Results on gap between filled and empty levels and maximum atomic spin moment for point defects in crystals that contain boron

Listed below are the gap between filled and empty levels and maximum atomic spin moment of 7 point defects in crystals that contain boron. All values are calculated, with r2SCAN as the method and VASP as the program.

```
crystal   crystal structure                                     defect  gap between filled and empty levels (eV)  max. spin moment of an atom (μB)
CuBSe2                I-42d                                      5% Bi                                     0.098                             0.237
AlGaB4N6                 Cm                 Sn-doped, cell of 72 atoms                                     0.621                             0.211
B6O                    R-3m                                    12.5% N                                     0.268                             0.413
BAs             zinc blende               As vacancy, cell of 31 atoms                                     0.000                             0.116
B6AsP5                   Cm  P vacancy (site 4 of 5), cell of 35 atoms                                     0.000                             0.193
AlBN2                 P-4m2                 Pb-doped, cell of 32 atoms                                     0.576                             0.156
CuBC4N4               P-43m                 Co-doped, cell of 40 atoms                                     0.000                             2.067
```

For the 3 entries that contain nitrogen, the mean gap between filled and empty levels amounts to 0.399 eV, as against 0.091 eV for the remainder. The values of maximum atomic spin moment and gap between filled and empty levels do not appear to be related in any systematic way here.